Entries: 15 crystals of space group Fm-3m. Columns: maximum zone-centre phonon frequency without LO shift, density and mean nearest-neighbour distance, as calculated with PET-MAD-S 1.6 in UPET 0.3.1.

<table>
<tr><th>crystal</th><th>max. phonon at Γ, no LO shift (cm⁻¹)</th><th>density (g/cm³)</th><th>mean nearest-neighbour distance (Å)</th></tr>
<tr><td>Na2LiScF6</td><td>578.5</td><td>2.859</td><td>2.127</td></tr>
<tr><td>LaMg3</td><td>227.1</td><td>3.372</td><td>3.236</td></tr>
<tr><td>K2AuAsCl6</td><td>292.8</td><td>3.479</td><td>2.728</td></tr>
<tr><td>Mg3WS6</td><td>492.6</td><td>3.483</td><td>2.551</td></tr>
<tr><td>K2PbBrF6</td><td>487.2</td><td>3.510</td><td>2.416</td></tr>
<tr><td>Cs2CdHgCl6</td><td>279.4</td><td>4.433</td><td>2.848</td></tr>
<tr><td>Ba3WS6</td><td>462.5</td><td>4.522</td><td>2.688</td></tr>
<tr><td>KInAg2F6</td><td>579.6</td><td>4.575</td><td>2.305</td></tr>
<tr><td>Cs2SnI6</td><td>158.0</td><td>4.706</td><td>3.166</td></tr>
<tr><td>Cs2InAgBr6</td><td>169.8</td><td>4.763</td><td>2.956</td></tr>
<tr><td>Sr2ZnMoO6</td><td>833.4</td><td>5.769</td><td>2.101</td></tr>
<tr><td>Cs2TlWF6</td><td>498.1</td><td>6.180</td><td>2.355</td></tr>
<tr><td>Li3Pt</td><td>438.0</td><td>6.551</td><td>2.610</td></tr>
<tr><td>Tl2HgBiF6</td><td>453.9</td><td>7.364</td><td>2.484</td></tr>
<tr><td>AlRh7</td><td>275.6</td><td>11.390</td><td>2.681</td></tr>
</table>

As a rule, though not without exceptions, a crystal with a higher maximum zone-centre phonon frequency without LO shift has a smaller mean nearest-neighbour distance. Not every pair follows this. For K2AuAsCl6 the maximum zone-centre phonon frequency without LO shift is 292.8 cm⁻¹, for AlRh7 it is 275.6 cm⁻¹, yet the mean nearest-neighbour distance of K2AuAsCl6, at 2.728 Å, is larger than the 2.681 Å of AlRh7. The maximum zone-centre phonon frequency without LO shift spans 158.0 cm⁻¹ (Cs2SnI6) to 833.4 cm⁻¹ (Sr2ZnMoO6). Of the entries, 4 contain caesium. Their maximum zone-centre phonon frequency without LO shift averages 276.3 cm⁻¹, that of the others 465.6 cm⁻¹.